This log entry collects the mean nearest-neighbour distance and band gap of 11 crystals of space group C222, calculated at the PBEsol level in GPAW.

| crystal | mean nearest-neighbour distance (Å) | band gap (eV) |
|---|---|---|
| YScTa2Ga4As4 | 2.6886 | 0.000 |
| Ti2CO6 | 1.5679 | 3.187 |
| Ti2Al4W3 | 2.6598 | 0.000 |
| SiGeSn2 | 2.7745 | 0.000 |
| Zn5TeSeS3 | 2.3795 | 1.288 |
| CoAuSn8 | 2.6840 | 0.000 |
| Zr2HfSnO8 | 2.0545 | 4.085 |
| Si2Ge3Sn | 2.4512 | 0.226 |
| ZrGe2SnO8 | 1.9307 | 2.130 |
| Sn2Se6C | 2.2454 | 0.000 |
| HfTi3O8 | 1.9408 | 2.263 |

Set side by side, mean nearest-neighbour distance and band gap mostly run against each other, a larger mean nearest-neighbour distance going with a smaller band gap. Compared with ZrGe2SnO8, Zr2HfSnO8 has a larger mean nearest-neighbour distance, 2.0545 Å against 1.9307 Å, and nevertheless a larger band gap, 4.085 eV against 2.130 eV. Caveat: calculations of this kind say nothing about whether each of these crystals can be made. Some exist only on paper.